Mean nearest-neighbour distance and degree of spin polarisation near the Fermi level of crystals that contain vanadium

The table lists the mean nearest-neighbour distance and degree of spin polarisation near the Fermi level of 7 crystals that contain vanadium, calculated with PBEsol in the unnamed code.

```
crystal           mean nearest-neighbour distance (Å)  degree of spin polarisation (%)
VBO3 (R-3c)                                      1.51                           100.00
VPbO2 (R-3m)                                     2.14                            90.34
VZn2Ge (P4/mmm)                                  2.63                            44.94
VF2 (fluorite)                                   2.20                           100.00
SrVSb2 (I4/mmm)                                  2.91                            17.61
VAu7 (Fm-3m)                                     2.88                            44.15
Sr2VReS6 (Fm-3m)                                 2.51                            23.86
```

In general, where the mean nearest-neighbour distance is larger, the degree of spin polarisation near the Fermi level is lower. VZn2Ge and Sr2VReS6 go the other way. VZn2Ge has the larger mean nearest-neighbour distance, 2.63 Å against 2.51 Å, and still its degree of spin polarisation near the Fermi level is higher, 44.94 % against 23.86 %. The mean nearest-neighbour distance ranges from 1.51 Å for VBO3 up to 2.91 Å for SrVSb2.